### Work function and mean nearest-neighbour distance of films with (110) faces that contain nickel from calculation

The table below lists the work function and mean nearest-neighbour distance of 12 films with (110) faces that contain nickel, calculated at the PBEsol level with the unnamed plane-wave code.

| crystal | crystal structure | film | work function (eV) | mean nearest-neighbour distance (Å) |
|---|---|---|---|---|
| CoNiPd2(110) | Pmm2 | 6.4 Å | 5.17 | 2.4728 |
| AlCoNiIr(110) | – | 8 Å, Ni at the surface | 5.15 | 2.4359 |
| VNiPt(110) | Pmmm | 6.4 Å | 5.12 | 2.4936 |
| NiCu(110) | P4/mmm | 15.7 Å | 5.02 | 2.4465 |
| Fe5Co2Ni3(110) | P2/m | 4.3 Å | 4.88 | 2.3848 |
| AlNi(110) | CsCl type | 12.1 Å | 4.85 | 2.4468 |
| FeCo2Ni3(110) | P4mm | 6.9 Å | 4.83 | 2.3884 |
| Ti4Al6Ni5Ru5(110) | – | 10 Å, Ti at the surface | 4.81 | 2.4864 |
| NiSi(110) | Pnma | 5.6 Å | 4.76 | 2.1902 |
| NiGe(110) | Pnma | 8.7 Å | 4.55 | 2.2847 |
| Sc5Cd2NiAg2(110) | – | 9 Å, Cd at the surface | 3.84 | 2.7808 |
| Sc5NiCu2Ag2(110) | – | 9 Å, Cu at the surface | 3.38 | 2.6575 |

In this set of crystals, knowing the work function gives little indication of the mean nearest-neighbour distance. The largest mean nearest-neighbour distance in the table is found for Sc5Cd2NiAg2(110), at 2.7808 Å, and the smallest for NiSi(110), at 2.1902 Å.